**Table of ionisation energy and band gap, films with (11-20) faces**

This table holds calculated ionisation energy and band gap for 7 films with (11-20) faces. The method was PBE+D3, and the program was VASP 6.6.1. The input structures had been relaxed with LDA first.

| crystal | crystal structure | film | ionisation energy (eV) | band gap (eV) |
|---|---|---|---|---|
| CsICl2(11-20) | R-3m | 6.0 Å | 5.98 | 2.3 |
| MgHgSe2(11-20) | P3m1 | 8.5 Å | 5.76 | 1.5 |
| ZnCdO2(11-20) | R3m | 10.0 Å | 5.56 | 0.7 |
| CdHgSeS(11-20) | R3m | 4.2 Å | 5.49 | 1.6 |
| Hg2TeS(11-20) | R3m | 6.5 Å | 5.09 | 0.8 |
| Ge3C(11-20) | P3m1 | 8.9 Å | 4.58 | 0.3 |
| Li3Sb(11-20) | P6_3/mmc | 11.4 Å | 4.20 | 0.7 |

The ionisation energy is highest for CsICl2(11-20) and lowest for Li3Sb(11-20). The two values are 5.98 eV and 4.20 eV. In most cases, where the band gap is larger, the ionisation energy is higher. The trend fails for Hg2TeS(11-20) against ZnCdO2(11-20). Band gap: 0.8 eV and 0.7 eV. Ionisation energy: 5.09 eV and 5.56 eV. The ionisation energy of Hg2TeS(11-20) is lower despite the larger band gap.